Crystals of space group Pmm2: Fermi velocities

The table lists Fermi velocities for 7 crystals of space group Pmm2, calculated with PW91 in FLEUR MaX-R8.1. Structures were relaxed beforehand with PBE. Atomic masses were taken from the formulas. They are not calculation output.

| crystal | mean atomic mass (u) | mean Fermi velocity (×10⁵ m/s) |
|---|---|---|
| Ni2SiGe | 54.5 | 5.291 |
| TaCrN2 | 65.2 | 2.513 |
| TaNbCN | 75.0 | 3.670 |
| TaMoN2 | 76.2 | 4.322 |
| TaWN2 | 98.2 | 5.017 |
| Pt2SiGe | 122.7 | 5.612 |
| AgIrW2 | 166.9 | 3.917 |

Fermi velocity is highest for Pt2SiGe, at 5.612 ×10⁵ m/s, and lowest for TaCrN2, at 2.513 ×10⁵ m/s. Within these crystals, Fermi velocity says little about mean atomic mass. For the 4 crystals that contain tantalum, the mean Fermi velocity comes to 3.881 ×10⁵ m/s. The other crystals give 4.940 ×10⁵ m/s.